Set out below are the mean nearest-neighbour distance and formation energy of 7 crystals that contain arsenic. Every value was calculated with VASP 6.6.1, using r2SCAN.

\begin{tabular}{lrr}
\hline
crystal & mean nearest-neighbour distance (Å) & formation energy (eV/atom) \\
\hline
Mg2AsBr (R3m) & 2.5511 & -0.9234 \\
Al2SbAs (P-4m2) & 2.5365 & -0.4052 \\
Ga4Sb3As (Cm) & 2.5574 & -0.2659 \\
Zn2SnPbAs4 (Ama2) & 2.5133 & -0.1787 \\
Cd4Ge3SnAs8 (C2) & 2.5058 & -0.1587 \\
Co2Pd2BiSbAs2 (Pmm2) & 2.5230 & -0.1149 \\
BAs (NiAs type) & 2.3186 & 1.0430 \\
\hline
\end{tabular}

- The mean nearest-neighbour distance ranges from 2.3186 Å for BAs to 2.5574 Å for Ga4Sb3As.
- In most cases, the crystal with the higher formation energy of a given pair is the one with the smaller mean nearest-neighbour distance.
- The tendency does not hold for Ga4Sb3As and Mg2AsBr. Although the formation energy of Ga4Sb3As is higher (−0.2659 eV/atom as against −0.9234 eV/atom), its mean nearest-neighbour distance of 2.5574 Å is larger than the 2.5511 Å of Mg2AsBr.